### Table of static permittivity and Debye temperature for crystals of space group Imm2 that contain phosphorus

For each of 7 crystals of space group Imm2 that contain phosphorus, the table gives static permittivity and Debye temperature. Values are results of PBEsol calculations carried out with the unnamed plane-wave code.

| crystal | static relative permittivity | elastic Debye temperature (K) |
|---|---|---|
| Al2In3P5 | 12.4 | 356 |
| Al2Ga2InP5 | 12.0 | 420 |
| Ga5AsP4 | 13.2 | 410 |
| Al3As2P | 11.2 | 420 |
| Al5As4P | 11.3 | 404 |
| Al3AsP2 | 10.9 | 469 |
| AlGaInP3 | 12.4 | 391 |

The Debye temperature ranges from 356 K for Al2In3P5 to 469 K for Al3AsP2. The static permittivity and the Debye temperature broadly move in opposite directions: a higher static permittivity usually comes with a lower Debye temperature. A counterexample is Ga5AsP4 against Al2In3P5: its static permittivity is higher (13.2 against 12.4), but its Debye temperature of 410 K is higher than the 356 K of Al2In3P5. The mean Debye temperature is 389 K over the 3 crystals that contain indium and 426 K over all other entries.